The table lists the work function and density of states near the Fermi level of 10 films with (110) faces. All values were calculated with optB88-vdW in CP2K 2026.2. All structures had already been relaxed with PBEsol. This is a different method from the one used for the values.

```
crystal,crystal structure,film,work function (eV),DOS within 0.2 eV of the Fermi level (states/eV per atom)
ZrHfN2(110),P4/mmm,6.8 Å,2.5,0.38
LaSe(110),–,"8 Å, La at the surface",2.8,0.61
NaAuPb(110),Fmmm,7.3 Å,3.6,0.41
Sc2HfNbGa4(110),–,"8 Å, Hf at the surface",3.8,0.79
TaNbC2(110),P4/mmm,6.7 Å,3.8,0.42
Ti4CuAg(110),P4/mmm,6.2 Å,4.1,1.76
In4CuAg(110),Cmme,9.4 Å,4.2,0.42
MoSiGe(110),I4mm,4.6 Å,4.5,0.71
W3Mo4(110),C2/m,8.6 Å,4.6,0.89
Ta(110),bcc,9.3 Å,5.1,1.30
```

Where the density of states near the Fermi level is higher, the work function is usually larger too. Compare Sc2HfNbGa4(110) with In4CuAg(110). The density of states near the Fermi level is higher for Sc2HfNbGa4(110) (0.79 states/eV per atom against 0.42 states/eV per atom). The work function is smaller for Sc2HfNbGa4(110) (3.8 eV against 4.2 eV). This runs against the tendency.